Calculation record: minimum direct gaps of crystals of two elements

The following table holds the minimum direct gaps of 8 crystals of two elements. The values come from calculations in Quantum ESPRESSO with rVV10. The crystal structures were relaxed beforehand with PBEsol. The mean atomic mass is taken from the formula, not calculated.

\begin{tabular}{lrrr}
\hline
crystal & structure & mean atomic mass (u) & minimum direct gap (eV) \\
\hline
SiO2 & Cc & 20 & 5.21 \\
BeSe & wurtzite & 44 & 4.05 \\
MgS & rock salt & 28 & 3.85 \\
ZrO2 & P2\_1/c & 41 & 3.69 \\
MgC2 & I4/mmm & 16 & 3.47 \\
BaC2 & C2/m & 54 & 2.60 \\
CaC2 & P-1 & 21 & 2.46 \\
TiO2 & P2\_1/c & 27 & 2.30 \\
\hline
\end{tabular}

The minimum direct gap is largest for SiO2, at 5.21 eV, and smallest for TiO2, at 2.30 eV. The mean atomic mass and the minimum direct gap appear unrelated in these data. For the 3 crystals that contain carbon, the mean minimum direct gap is 2.84 eV. The remaining entries average 3.82 eV.